# Point defects in crystals that contain silicon, with calculated maximum atomic spin moment and gap between filled and empty levels

This table lists the maximum atomic spin moment and gap between filled and empty levels of 6 point defects in crystals that contain silicon. All values were calculated with PBEsol+D3 in GPAW 26.7.0. The crystal structures were relaxed beforehand with a different method, PBE.

```
crystal    crystal structure                                      defect  max. spin moment of an atom (μB)  gap between filled and empty levels (eV)
MgZnSi2N4                 Pc  Si vacancy (site 2 of 2), cell of 31 atoms                              0.27                                     0.000
NaGaSi2O6               C2/c                                      25% Sb                              0.18                                     0.000
SiGeO4                  P2/c                Ge vacancy, cell of 23 atoms                              0.36                                     0.000
SiO2                  C222_1                                      25% Ga                              0.20                                     0.065
Al4SiO8                 C2/m                                     6.25% N                              0.24                                     0.367
Si2N2O                Cmc2_1                  As-doped, cell of 30 atoms                              0.30                                     0.728
```

In this table the gap between filled and empty levels and the maximum atomic spin moment show no clear relation.